Crystals that contain chlorine and their maximum atomic spin moment and degree of spin polarisation near the Fermi level

This table presents the maximum atomic spin moment and degree of spin polarisation near the Fermi level of 10 crystals that contain chlorine. The values were computed with rVV10 using VASP 6.6.1. The column for mean atomic mass follows from the formula of each crystal and does not depend on the calculations.

\begin{tabular}{lrrr}
\hline
crystal & max. spin moment of an atom (μB) & degree of spin polarisation (\%) & mean atomic mass (u) \\
\hline
Cd2FeBr5Cl (P3m1) & 3.484 & 100.00 & 80 \\
Mg2FeBr5Cl (P3m1) & 3.473 & 100.00 & 60 \\
FeClO (Pmmn) & 3.383 & 44.91 & 36 \\
TiCrCl2O2 (Pmm2) & 2.970 & 99.39 & 34 \\
VMoCl6 (P-31m) & 1.614 & 78.68 & 45 \\
VSnAs2Cl2 (P2/m) & 0.932 & 40.06 & 65 \\
NiCl2 (P4/mmm) & 0.926 & 70.63 & 43 \\
WMoBi2Cl2 (P-6m2) & 0.770 & 20.69 & 128 \\
WMoSb2Cl2 (P-6m2) & 0.447 & 19.11 & 99 \\
TiCl2 (CdI2 type) & 0.239 & 13.95 & 40 \\
\hline
\end{tabular}

A mean degree of spin polarisation near the Fermi level of 81.64 % is found for the 3 entries that contain iron, against 48.93 % for the rest of the table. A larger maximum atomic spin moment is usually accompanied by a higher degree of spin polarisation near the Fermi level in this table. Not every pair follows the trend. FeClO, whose maximum atomic spin moment is larger than that of VMoCl6 (3.383 μB versus 1.614 μB), has a degree of spin polarisation near the Fermi level of 44.91 %, which is lower than the 78.68 % found for VMoCl6.